Young's modulus and elastic constant C33 for a set of crystals of space group R3

We consider here 19 crystals of space group R3, whose Young's modulus and elastic constant C33 were computed with MACE-MPA-0 in MACE and are listed in the table that follows.

\begin{tabular}{lrr}
\hline
crystal & Young's modulus (GPa) & C33 (GPa) \\
\hline
MnSnSe3 & 41.89 & 50.84 \\
Sc2AlGaSe6 & 67.20 & 75.92 \\
Ti3Ag2P6TeO24 & 103.19 & 131.75 \\
MgSn2PbO6 & 122.14 & 133.20 \\
HfTiCd2O6 & 108.12 & 150.13 \\
La2GaInO6 & 99.66 & 163.98 \\
MgZn4CdO6 & 92.13 & 170.54 \\
MgTiZnSnO6 & 140.31 & 198.55 \\
LaYCr2O6 & 200.04 & 210.43 \\
InCo4Ge3 & 158.93 & 214.81 \\
Sc3InO6 & 198.37 & 245.98 \\
Ti2GaCuO6 & 163.02 & 248.56 \\
LiAlSn2O6 & 193.22 & 249.69 \\
MgHfAl2O6 & 235.61 & 259.03 \\
TiCoNiSnO6 & 191.01 & 273.29 \\
Al4Pt3Rh & 212.47 & 288.04 \\
FeNi3Si4 & 241.30 & 315.69 \\
AlGa3O6 & 259.93 & 334.86 \\
Si3Ge3N8 & 299.66 & 428.46 \\
\hline
\end{tabular}

On the whole, crystals with a higher Young's modulus also have a higher elastic constant C33, though the tendency is not without exceptions. The tendency does not hold for MgSn2PbO6 and MgZn4CdO6. Although the Young's modulus of MgSn2PbO6 is higher (122.14 GPa as against 92.13 GPa), its elastic constant C33 of 133.20 GPa is lower than the 170.54 GPa of MgZn4CdO6. Likewise, LaYCr2O6 has a higher Young's modulus than Ti2GaCuO6 (200.04 GPa and 163.02 GPa respectively), but the elastic constant C33 of LaYCr2O6, at 210.43 GPa, is lower than that of Ti2GaCuO6, at 248.56 GPa.